## Lattice parameter c, minimum optical phonon frequency and lattice parameter b of crystals of space group P2/m that contain sulfur

This entry covers 8 crystals of space group P2/m that contain sulfur. Their lattice parameter c, minimum optical phonon frequency and lattice parameter b were calculated with PBE+D3(BJ), using GPAW.

| crystal | c (Å) | min. optical phonon at Γ (cm⁻¹) | b (Å) |
|---|---|---|---|
| SnSeS | 6.482 | 64.11 | 3.752 |
| TiSnSe2S2 | 6.452 | 53.65 | 3.573 |
| HfSnS4 | 6.367 | 43.51 | 3.628 |
| HfSeS | 6.327 | 58.20 | 3.662 |
| PtSnS4 | 6.252 | 100.99 | 3.630 |
| HfTiS4 | 6.049 | −70.54 | 3.498 |
| ZrPtS4 | 5.829 | −118.20 | 3.609 |
| TiPtS4 | 5.775 | −200.45 | 3.483 |

The minimum optical phonon frequency ranges from −200.45 cm⁻¹ for TiPtS4 to 100.99 cm⁻¹ for PtSnS4. The lattice parameter b and the minimum optical phonon frequency tend to rise together. Some crystals do not follow this. SnSeS and PtSnS4 do not fit the tendency. The lattice parameter b is 3.752 Å for SnSeS and 3.630 Å for PtSnS4. The minimum optical phonon frequency is 64.11 cm⁻¹ for SnSeS and 100.99 cm⁻¹ for PtSnS4, so the minimum optical phonon frequency of SnSeS is lower. Negative values in this table stand for imaginary phonon frequencies. An imaginary frequency means that the structure is not stable in this form.